## Sheets that contain bismuth and their electron affinity, ionisation energy and band gap

Calculations with r2SCAN+rVV10, carried out in VASP 6.6.1, yielded the electron affinity, ionisation energy and band gap of the 13 sheets that contain bismuth shown in the table. The structures used had been relaxed beforehand with r2SCAN+D3(BJ).

\begin{tabular}{lrrrr}
\hline
crystal & form & electron affinity (eV) & ionisation energy (eV) & band gap (eV) \\
\hline
Bi2S3 & 2 layers & 5.272 & 6.37 & 1.10 \\
Bi2Se3 & single layer & 5.003 & 6.21 & 1.21 \\
BiSbTeSe2 & 3 layers & 4.721 & 5.57 & 0.85 \\
BiSb3Te2Se4 & single layer & 4.657 & 5.77 & 1.12 \\
Bi2Sb2Te5Se & 3 layers & 4.565 & 5.05 & 0.48 \\
Bi2Te2S & turned 180°, Te over Te & 4.506 & 5.54 & 1.03 \\
Bi2Te3 & 3 layers & 4.436 & 5.23 & 0.79 \\
SrBiS2F & 2 layers & 4.420 & 5.31 & 0.89 \\
BiSb5Te9 & 2 layers & 4.323 & 4.96 & 0.63 \\
Bi3SbTe6 & single layer & 4.315 & 5.44 & 1.12 \\
Bi2S2O & 2 layers & 4.231 & 5.12 & 0.89 \\
LuBiS2O & single layer & 3.938 & 4.92 & 0.98 \\
AgBiCl2O & single layer & 3.633 & 4.98 & 1.35 \\
\hline
\end{tabular}

With 6.37 eV, the ionisation energy of Bi2S3 is the highest in the table. That of LuBiS2O, 4.92 eV, is the lowest. In most cases, the ionisation energy is higher where the electron affinity is larger. An exception is formed by Bi2Sb2Te5Se and Bi3SbTe6: Bi2Sb2Te5Se has the larger electron affinity (4.565 eV against 4.315 eV), yet its ionisation energy is lower (5.05 eV against 5.44 eV). Likewise, BiSb5Te9 is found to have a larger electron affinity than Bi2S2O, 4.323 eV as opposed to 4.231 eV, while its ionisation energy is nevertheless lower, with 4.96 eV for BiSb5Te9 and 5.12 eV for Bi2S2O. A mean ionisation energy of 5.01 eV is found for the 3 crystals that contain oxygen. The others average 5.54 eV.